# Calculated maximum atomic spin moment, density of states near the Fermi level and defect formation energy of manganese vacancies

This table gives calculated maximum atomic spin moment, density of states near the Fermi level and defect formation energy for 9 manganese vacancies. The method is PBE, and the program is GPAW 26.7.0.

```
crystal  crystal structure                                       defect  max. spin moment of an atom (μB)  DOS within 0.4 eV of the Fermi level (states/eV per atom)  defect formation energy (eV)
MnGa4                Im-3m                 Mn vacancy, cell of 29 atoms                              1.22                                                      0.419                          2.27
MnNi             CsCl type                 Mn vacancy, cell of 31 atoms                              3.45                                                      0.671                          1.40
NbMn2Al            Heusler                 Mn vacancy, cell of 31 atoms                              1.87                                                      0.719                          1.34
Mn4Se7S                 R3  Mn vacancy (next to 6 Se), cell of 23 atoms                              1.47                                                      0.631                          0.94
MnPtSb        half-Heusler                 Mn vacancy, cell of 23 atoms                              3.71                                                      0.412                          0.69
MnZn             CsCl type                 Mn vacancy, cell of 31 atoms                              3.48                                                      0.576                          0.50
MnAuSn        half-Heusler                 Mn vacancy, cell of 23 atoms                              3.85                                                      0.393                          0.30
MnB2                P6/mmm                 Mn vacancy, cell of 23 atoms                              2.06                                                      0.342                          0.09
MnCuAs              P4/nmm                 Mn vacancy, cell of 23 atoms                              3.43                                                      0.356                         −0.23
```

The Mn vacancy in NbMn2Al has the highest density of states near the Fermi level in the table, 0.719 states/eV per atom, and the Mn vacancy in MnB2 has the lowest, at 0.342 states/eV per atom. Crystals with a higher density of states near the Fermi level mostly have a higher defect formation energy as well. The Mn vacancy in NbMn2Al and the Mn vacancy in MnGa4 go against the tendency. With 0.719 states/eV per atom against 0.419 states/eV per atom, the density of states near the Fermi level of the Mn vacancy in NbMn2Al is higher, while its defect formation energy, 1.34 eV, is lower than that of the Mn vacancy in MnGa4, 2.27 eV. The density of states near the Fermi level hardly separates the Mn vacancy in MnGa4 from the Mn vacancy in MnPtSb (0.419 states/eV per atom against 0.412 states/eV per atom). Their defect formation energies, 2.27 eV and 0.69 eV, differ clearly.

All defects are taken as neutral. Their energies are given for atoms exchanged with the pure elements.